## Summary of minimum direct gap, minimum optical phonon frequency and maximum zone-centre phonon frequency without LO shift in crystals of space group P4/mmm that contain chlorine

Using VASP with r2SCAN, we computed minimum direct gap, minimum optical phonon frequency and maximum zone-centre phonon frequency without LO shift for 7 crystals of space group P4/mmm that contain chlorine. The values follow. The mean atomic mass is taken from the formula rather than computed.

| crystal | minimum direct gap (eV) | min. optical phonon at Γ (cm⁻¹) | mean atomic mass (u) | max. phonon at Γ, no LO shift (cm⁻¹) |
|---|---|---|---|---|
| K2NiCl4 | 0.947 | 91.5 | 39.8 | 358 |
| K2PdCl4 | 1.784 | 88.8 | 46.6 | 323 |
| Rb2PdCl4 | 1.885 | 70.0 | 59.9 | 318 |
| Cs2PdCl4 | 1.987 | 55.0 | 73.4 | 313 |
| Rb2PtCl4 | 2.237 | 66.2 | 72.5 | 324 |
| Cs2PtCl4 | 2.346 | 53.7 | 86.1 | 322 |
| Ag2BrCl | 3.370 | 28.5 | 82.8 | 158 |

- Where the minimum direct gap is larger, the minimum optical phonon frequency is usually lower.
- An exception: Rb2PtCl4 has the larger minimum direct gap (2.237 eV against 1.987 eV for Cs2PdCl4) but a higher minimum optical phonon frequency (66.2 cm⁻¹ against 55.0 cm⁻¹).
- The series K2PdCl4 1.784 eV, Rb2PdCl4 1.885 eV, Cs2PdCl4 1.987 eV shows a minimum direct gap that rises at every step down the group.